Calculated densities of states near the Fermi level for crystals that contain tin

Calculated with LDA in VASP 6.6.1: densities of states near the Fermi level of 11 crystals that contain tin. Structures come from an earlier relaxation with PBE. Mean atomic mass is a property of the formula, not a result of these runs.

| crystal | mean atomic mass (u) | DOS within 0.2 eV of the Fermi level (states/eV per atom) |
|---|---|---|
| ZrSnSe4 (P-4m2) | 88 | 0.22 |
| Mn3Co3Sn2 (Amm2) | 72 | 1.36 |
| Mg2Sn2As3 (R3m) | 73 | 0.33 |
| SnGeSiC (Pmm2) | 58 | 0.29 |
| Lu2In3Sn3 (Pmm2) | 131 | 0.51 |
| Ba4MgCdSn2 (R-3m) | 115 | 0.25 |
| V3Sn (Pm-3n) | 68 | 1.53 |
| ZrSnTe4 (P-4m2) | 120 | 0.56 |
| Ni2CuAuSn2 (P-3m1) | 103 | 0.34 |
| Ni3Cu3Sn2 (R-3m) | 76 | 0.43 |
| Ge3Sn (R3m) | 84 | 0.09 |

1.53 states/eV per atom for V3Sn is the highest density of states near the Fermi level listed. The lowest is 0.09 states/eV per atom, for Ge3Sn. In this table, density of states near the Fermi level and mean atomic mass show no clear relation.